For 9 hydrogen interstitials, the table gives density of states near the Fermi level and defect formation energy. Everything in it was computed with rev-vdW-DF2 in Quantum ESPRESSO 7.5.

```
crystal	crystal structure	defect	DOS within 0.4 eV of the Fermi level (states/eV per atom)	defect formation energy (eV)
TaMoS4	P-6m2	H interstitial, cell of 25 atoms	0.25	-0.44
TiTe2	CdI2 type	H interstitial, cell of 28 atoms	0.50	0.66
TaMoSe4	P-6m2	H interstitial, cell of 25 atoms	0.27	-0.73
Ta2PdS6	C2/m	H interstitial, cell of 28 atoms	0.17	0.19
NbWTe4	P-6m2	H interstitial, cell of 25 atoms	0.34	-0.91
GaCCl	P-3m1	H interstitial, cell of 25 atoms	0.13	0.49
TiWMo2S8	P-6m2	H interstitial, cell of 37 atoms	0.29	1.40
GaBSbN	R3m	H interstitial, cell of 29 atoms	0.12	0.62
Ni2SbTe2	P6_3/mmc	H interstitial, cell of 31 atoms	0.53	0.79
```

I don't see any clear relation between the defect formation energy and the density of states near the Fermi level in this table. The mean defect formation energy is −0.33 eV among the 3 crystals that contain tantalum and 0.51 eV among the remaining ones. These are neutral defects, with energies given for atom exchange with the pure elements.